Crystals that contain hafnium: formation energy and mean nearest-neighbour distance

In the following table, 11 crystals that contain hafnium are compared by their formation energy and mean nearest-neighbour distance. These values come from calculations with PET-OMat-S in UPET 0.3.1.

\begin{tabular}{lrrr}
\hline
crystal & structure & formation energy (eV/atom) & mean nearest-neighbour distance (Å) \\
\hline
Hf2Si3GeN8 & Cm & -0.832 & 1.8532 \\
Hf2RuN3 & I4/mmm & -1.142 & 2.1455 \\
Hf3V2N5 & Immm & -1.474 & 2.1612 \\
Hf2TaC3 & I4/mmm & -0.912 & 2.2649 \\
Hf3C2N & I4/mmm & -1.333 & 2.2943 \\
HfC & WC type & -0.217 & 2.3646 \\
HfCoNiSi2 & I-4m2 & -0.735 & 2.3797 \\
Li2HfCoP2 & P-4m2 & -0.695 & 2.5267 \\
Zr2HfWSi4 & Pm & -0.639 & 2.5693 \\
ZrHfTi2Si4 & Pmmm & -0.490 & 2.6293 \\
HfAg3 & P6\_3/mmc & 0.128 & 2.9371 \\
\hline
\end{tabular}

As a rough trend, the formation energy is higher for crystals whose mean nearest-neighbour distance is larger. Hf3C2N and Hf2Si3GeN8 go against this tendency. Hf3C2N has the larger mean nearest-neighbour distance of the two (2.2943 Å against 1.8532 Å), but its formation energy (-1.333 eV/atom) is lower than that of Hf2Si3GeN8 (-0.832 eV/atom). A further exception is Li2HfCoP2. Its mean nearest-neighbour distance is larger than that of HfC (2.5267 Å compared with 2.3646 Å), yet its formation energy (-0.695 eV/atom) is lower than that of HfC (-0.217 eV/atom). The formation energy ranges from -1.474 eV/atom for Hf3V2N5 up to 0.128 eV/atom for HfAg3.